Crystals of two elements: calculated volume per atom and density

Here are the volume per atom and density I calculated for 16 crystals of two elements, using PBEsol+SOC as implemented in VASP 6.6.1. I included the mean atomic mass, though it comes from the formula alone and not from the calculations.

```
crystal    structure  volume per atom (Å³)  density (g/cm³)  mean atomic mass (u)
GaSb     zinc blende                 28.62              5.6                  95.7
HgTe     zinc blende                 34.48              7.9                 164.1
SnS2       CdI2 type                 23.37              4.3                  60.9
AgI         wurtzite                 33.54              5.8                 117.4
Zr2C          P6/mmm                 15.70              6.9                  64.8
MgTe        wurtzite                 33.38              3.8                  76.0
AgI      zinc blende                 33.54              5.8                 117.4
PbI2       CdI2 type                 42.13              6.1                 153.7
CdTe     zinc blende                 34.26              5.8                 120.0
BAs      zinc blende                 13.63              5.2                  42.9
PtS2       CdI2 type                 17.56              8.2                  86.4
CdSe     zinc blende                 28.27              5.6                  95.7
TiRh          P4/mmm                 14.44              8.7                  75.4
CdAs2         I4_122                 24.71              5.9                  87.4
CsBr       CsCl type                 38.12              4.6                 106.4
TiPt3     Cu3Au type                 14.80             17.8                 158.3
```

The volume per atom ranges from 13.63 Å³ for BAs up to 42.13 Å³ for PbI2. The volume per atom and the mean atomic mass broadly go together here, so that a larger volume per atom usually comes with a higher mean atomic mass. Not every pair fits, though. MgTe has a volume per atom of 33.38 Å³ and TiPt3 one of 14.80 Å³, so MgTe is the one with the larger volume per atom, and still its mean atomic mass of 76.0 u is lower than the 158.3 u of TiPt3. If you separate out the 3 crystals that contain iodine, their mean volume per atom is 36.40 Å³, against 24.72 Å³ for the remaining ones.